**Table: bulk modulus, volume per atom, shear modulus and formation energy for crystals of space group Amm2 that contain phosphorus**

We calculate bulk modulus, volume per atom, shear modulus and formation energy for 10 crystals of space group Amm2 that contain phosphorus with PET-MAD-S 1.6, using UPET, and list them below.

```
crystal      bulk modulus (GPa)  volume per atom (Å³)  shear modulus (GPa)  formation energy (eV/atom)
Al4As3P                    70.3                  22.3                   42                     -0.6395
In3TlAs3P                  55.8                  28.3                   24                     -0.2582
TiPN3                     174.5                  12.9                   78                     -1.0171
Al2Ga2SbP3                 69.0                  22.4                   40                     -0.4617
Ga4As3P                    65.9                  22.2                   42                     -0.4553
Al12SbAsP10                75.0                  21.4                   45                     -0.6625
Al3GaSbAs2P                65.1                  23.8                   37                     -0.4866
W3Mo3B2P2                 273.7                  12.8                   87                     -0.2288
In4As3P                    57.8                  27.7                   25                     -0.3750
In3BiAs3P                  51.6                  29.8                    6                     -0.1468
```

Sorting by shear modulus roughly reverses the order by volume per atom: the higher the shear modulus, the smaller the volume per atom, on the whole. Averaged over the 7 crystals that contain arsenic, the shear modulus is 32 GPa. The others average 68 GPa. Calculations like these leave open whether each crystal can actually be made. Some are purely hypothetical.